## Density and mean nearest-neighbour distance of crystals of space group P-6m2 that contain oxygen

We calculated the density and mean nearest-neighbour distance of 8 crystals of space group P-6m2 that contain oxygen with CHGNet 0.3.0, using the chgnet package. The results are shown in the table below.

| crystal | density (g/cm³) | mean nearest-neighbour distance (Å) |
|---|---|---|
| Ti3GeS4O | 3.81 | 2.22 |
| KMgCO3F | 2.64 | 1.69 |
| BaSrMn2O6 | 5.23 | 2.11 |
| Al2CO | 3.17 | 2.01 |
| KSrCO3F | 2.94 | 1.85 |
| ZnCd5O6 | 6.51 | 2.22 |
| Sc2NiSnO6 | 4.88 | 2.02 |
| KCaCO3F | 2.54 | 1.79 |

There is a tendency in the table: where the density is higher, the mean nearest-neighbour distance is usually larger as well. It is a tendency, not a strict law, so some crystals may not follow it. BaSrMn2O6 does not follow this pattern. Its density of 5.23 g/cm³ is higher than the 3.81 g/cm³ of Ti3GeS4O, yet its mean nearest-neighbour distance, 2.11 Å, is smaller than that of Ti3GeS4O (2.22 Å).